This section reports calculated band gap and mean nearest-neighbour distance for 11 films with (110) faces. All values were obtained with PBEsol+D3(BJ) as implemented in SIESTA 5.4.2.

| crystal | crystal structure | film | band gap (eV) | mean nearest-neighbour distance (Å) |
|---|---|---|---|---|
| InSb(110) | – | 9 Å, Sb at the surface | 0.79 | 2.8166 |
| In2SbAs(110) | – | 9 Å, As at the surface | 0.73 | 2.7077 |
| In2SbP(110) | – | 9 Å, P at the surface | 0.61 | 2.6442 |
| HgS(110) | zinc blende | 12.5 Å | 0.65 | 2.4918 |
| ZnSe(110) | zinc blende | 10.0 Å | 2.00 | 2.4211 |
| In2SbN(110) | – | 9 Å, N at the surface | 0.00 | 2.3861 |
| MgZnO2(110) | P4/mmm | 8.5 Å | 1.53 | 2.1018 |
| ZnO(110) | rock salt | 12.1 Å | 0.16 | 2.0688 |
| MgO(110) | rock salt | 7.5 Å | 1.90 | 2.0446 |
| SbO2(110) | C2/c | 7.9 Å | 0.00 | 2.0025 |
| CaSO4(110) | F-43m | 6.0 Å | 5.40 | 1.6204 |

No clear relation between the band gap and the mean nearest-neighbour distance can be seen in this table. The largest mean nearest-neighbour distance in the table belongs to InSb(110) (2.8166 Å), the smallest to CaSO4(110) (1.6204 Å).